Computed change in volume per atom and density of states near the Fermi level for point defects in crystals that contain indium

For 9 point defects in crystals that contain indium, the table reports the change in volume per atom and density of states near the Fermi level as calculated with PBE in SIESTA 5.4.2.

| crystal | crystal structure | defect | change in volume (%) | DOS within 0.4 eV of the Fermi level (states/eV per atom) |
|---|---|---|---|---|
| In5Bi2P3 | I-4m2 | 20% Si | −5.082 | 0.14 |
| Ga3InSb2As2 | R3m | 12.5% N | −3.140 | 0.12 |
| GaInAsN | Pmm2 | 25% Si, −2% biaxial strain in the (100) plane | −2.601 | 0.18 |
| LuInAu2 | Heusler | 12.5% Sc | −0.735 | 0.37 |
| BaAl2In2 | Imm2 | 25% Si | −0.506 | 0.34 |
| InH2F | P4/mmm | Hg-doped, cell of 32 atoms | −0.110 | 0.06 |
| GaInSbP | P3m1 | 25% Si, +2% biaxial strain in the (0001) plane | 1.183 | 0.20 |
| GaInSb2 | R3m | 6.25% Te | 1.232 | 0.11 |
| GaIn2SbAs2 | P3m1 | 25% Sn | 2.440 | 0.20 |

LuInAu2 with 12.5% Sc shows the highest density of states near the Fermi level in the table, at 0.37 states/eV per atom, while Hg-doped InH2F shows the lowest density of states near the Fermi level, at 0.06 states/eV per atom. In these crystals, the change in volume per atom does not follow the density of states near the Fermi level in any clear way.